# Data set: change in volume per atom and density of states near the Fermi level of point defects in crystals that contain lithium

Included here are 6 point defects in crystals that contain lithium, each with its change in volume per atom and density of states near the Fermi level. The calculations were carried out in VASP at the r2SCAN level.

```
crystal  crystal structure                      defect  change in volume (%)  DOS within 0.4 eV of the Fermi level (states/eV per atom)
Li2Si                 R-3m  In-doped, cell of 24 atoms                   3.7                                                      0.177
Li2CdPd            Heusler  Ga-doped, cell of 32 atoms                   1.2                                                      0.296
Li2CdAu            Heusler                    12.5% Hg                   1.1                                                      0.284
LiPd2Ge            Heusler  Au-doped, cell of 32 atoms                   1.0                                                      0.420
LiCrRu2            Heusler  Ir-doped, cell of 32 atoms                   0.1                                                      0.676
Li2GaRh              F-43m  Ir-doped, cell of 32 atoms                   0.0                                                      0.306
```

Crystals with a higher density of states near the Fermi level generally have a smaller change in volume per atom, although the pattern is not without exceptions. One counter-example is Ga-doped Li2CdPd, whose density of states near the Fermi level of 0.296 states/eV per atom is higher than the 0.284 states/eV per atom of Li2CdAu with 12.5% Hg. Even so, its change in volume per atom is larger, at 1.2 % compared with 1.1 %. The highest density of states near the Fermi level in the table belongs to Ir-doped LiCrRu2 (0.676 states/eV per atom), and the lowest to In-doped Li2Si (0.177 states/eV per atom).